**Crystals of space group I-4m2 that contain arsenic and their computed elastic constant C33, elastic constant C11 and band gap**

We computed elastic constant C33, elastic constant C11 and band gap with PBEsol in the unnamed plane-wave code for 12 crystals of space group I-4m2 that contain arsenic, and the table gives the results.

| crystal | C33 (GPa) | C11 (GPa) | band gap (eV) |
|---|---|---|---|
| In2CuAsTe2 | 71.9 | 86.70 | 0.0 |
| In2CuAsSe2 | 77.1 | 100.02 | 0.0 |
| In2CuAsS2 | 84.1 | 113.88 | 0.0 |
| In5As2P3 | 87.4 | 108.11 | 0.2 |
| Ga3Sb2As | 88.1 | 106.85 | 0.0 |
| AlIn4As3P2 | 89.5 | 111.82 | 0.4 |
| Ga2AgAsSe2 | 91.2 | 101.00 | 0.0 |
| AlGa2In2As5 | 94.9 | 116.38 | 0.2 |
| Al3SbAs2 | 95.6 | 118.72 | 1.1 |
| Al2InAs2P | 99.7 | 127.52 | 1.2 |
| SrNiAgAs2 | 106.6 | 128.41 | 0.0 |
| LuScAs2O8 | 348.1 | 253.59 | 3.8 |

At one end of the elastic constant C11 range we find LuScAs2O8 with 253.59 GPa, and at the other end In2CuAsTe2 with 86.70 GPa. There is a clear tendency in the table for a higher elastic constant C33 to come with a higher elastic constant C11. The tendency does not hold for Ga2AgAsSe2 and In2CuAsS2. The elastic constant C33 is 91.2 GPa for Ga2AgAsSe2 and 84.1 GPa for In2CuAsS2, while the elastic constant C11 is 101.00 GPa and 113.88 GPa respectively, so the elastic constant C11 of Ga2AgAsSe2 is lower. Here the elastic constant C11 decreases step by step as one element moves down its group: In2CuAsS2 113.88 GPa, In2CuAsSe2 100.02 GPa, In2CuAsTe2 86.70 GPa.